The table below lists the maximum zone-centre phonon frequency without LO shift and band gap of 19 crystals of space group Fm-3m, all calculated with PBE in VASP.

```
crystal     max. phonon at Γ, no LO shift (cm⁻¹)  band gap (eV)
RbKZn2F6                                  479.35          3.638
Sr2ZrTiO6                                 813.94          2.394
Rb2HfCl6                                  321.02          4.170
K2SiF6                                    697.85          7.198
Ca2FeH6                                  1704.37          1.419
Rb2MoCl6                                  318.13          0.000
Rb2PtBr6                                  221.67          1.259
Sr2AlSbO6                                 780.13          1.851
SrTi2PbO6                                 781.35          1.884
Ba2TiTaO6                                 709.92          0.000
Cs2NaLuCl6                                275.25          5.325
MgGe2TeO6                                 809.68          2.018
Ca2ZrTiO6                                 858.90          2.421
Rb2TeI6                                   154.70          1.322
Cs2InCuBr6                                144.48          0.000
Ba2CaMoO6                                 776.29          2.107
Ba2ZrPbO6                                 706.64          1.916
Cs2GeF6                                   550.11          6.002
MgZrF6                                    634.06          6.776
```

No consistent trend links the maximum zone-centre phonon frequency without LO shift to the band gap in these data. Although the maximum zone-centre phonon frequency without LO shift is almost identical for Rb2HfCl6 (321.02 cm⁻¹) and Rb2MoCl6 (318.13 cm⁻¹), the band gap is 4.170 eV for the former and 0.000 eV for the latter. Ca2FeH6 stands out with the highest maximum zone-centre phonon frequency without LO shift, 1704.37 cm⁻¹, whereas the lowest value, 144.48 cm⁻¹, is found for Cs2InCuBr6. Calculations of this kind leave open whether every crystal here can be made, and some of them exist only on paper.